Results for crystals that contain niobium: density of states near the Fermi level, volume per atom and density

For 8 crystals that contain niobium, the density of states near the Fermi level, volume per atom and density were calculated with PBE in VASP. The results follow.

| crystal | structure | DOS within 0.2 eV of the Fermi level (states/eV per atom) | volume per atom (Å³) | density (g/cm³) |
|---|---|---|---|---|
| NbWSi3Ge | Cm | 0.3 | 14.672 | 8.18 |
| TiNbAl6 | C2/m | 0.3 | 15.964 | 3.94 |
| NbCr2CN2 | P3m1 | 0.4 | 9.205 | 7.12 |
| Ta2NbP3 | P-6 | 0.4 | 18.060 | 8.39 |
| Nb2CN | P4/nmm | 0.4 | 11.038 | 7.97 |
| ZrNbSi2 | Pmmm | 0.6 | 17.047 | 5.85 |
| Ta3NbRu4 | I4/mmm | 0.9 | 16.047 | 13.45 |
| TiNbCo2 | Pmm2 | 1.0 | 13.719 | 7.83 |

Within this set, the density does not follow the volume per atom in any recognizable way. In g/cm³, the density is 1.6605 times the mean atomic mass in u divided by the volume per atom in Å³. Ta2NbP3 shows the largest volume per atom of the set, 18.060 Å³, and NbCr2CN2 the smallest, 9.205 Å³.